Table 1 lists the band gap, lattice parameter c and volume per atom of 6 crystals of space group P2_1, calculated at the rSCAN level with VASP 6.6.1. The mean atomic mass is not a calculated quantity but follows directly from the chemical formula.

```
crystal   band gap (eV)  c (Å)  mean atomic mass (u)  volume per atom (Å³)
SnSiO4              3.8   5.28                 35.13                17.807
SiGeO4              5.2   5.10                 27.45                15.332
IrMoGe2             0.0   5.09                108.36                15.202
RuMoGe2             0.0   4.94                 85.57                14.804
FeCoSiGe            0.0   4.53                 53.87                11.484
SiCO4               7.3   4.47                 17.35                10.525
```

Without exception, the ranking by lattice parameter c coincides with the ranking by volume per atom. At 5.28 Å, the lattice parameter c of SnSiO4 is the largest in the table. That of SiCO4, 4.47 Å, is the smallest.